# Crystals of space group R32: band gaps

Here are calculated values for 8 crystals of space group R32, covering band gaps, obtained with PBE using FLEUR. The geometries used here come from an earlier relaxation with PBEsol. The mean atomic mass does not depend on the calculations at all, as it is fixed by the formula.

```json
[
  {"crystal": "W5Mo3", "mean atomic mass (u)": 150.88, "band gap (eV)": 0.00},
  {"crystal": "Nb3W5", "mean atomic mass (u)": 149.74, "band gap (eV)": 0.00},
  {"crystal": "Nb3Al2Mo3", "mean atomic mass (u)": 77.57, "band gap (eV)": 0.00},
  {"crystal": "AlInSe3", "mean atomic mass (u)": 75.74, "band gap (eV)": 0.19},
  {"crystal": "Nb3P2C", "mean atomic mass (u)": 58.78, "band gap (eV)": 0.00},
  {"crystal": "Lu2YScO6", "mean atomic mass (u)": 57.98, "band gap (eV)": 3.01},
  {"crystal": "AlInS3", "mean atomic mass (u)": 47.60, "band gap (eV)": 1.58},
  {"crystal": "AlInO3", "mean atomic mass (u)": 37.96, "band gap (eV)": 2.57}
]
```

The band gap decreases monotonically through AlInO3 2.57 eV, AlInS3 1.58 eV, AlInSe3 0.19 eV, which differ only by one element moving down its group. The band gap and the mean atomic mass broadly run against each other here: where the first is larger, the second is usually lower. One pair that goes against the trend is AlInSe3 and Nb3P2C. The band gap is 0.19 eV for AlInSe3 and 0.00 eV for Nb3P2C, while the mean atomic mass is 75.74 u and 58.78 u, so the mean atomic mass of AlInSe3 is higher despite its larger band gap. For the 3 crystals that contain niobium, the mean band gap is 0.00 eV. The rest of the table averages 1.47 eV.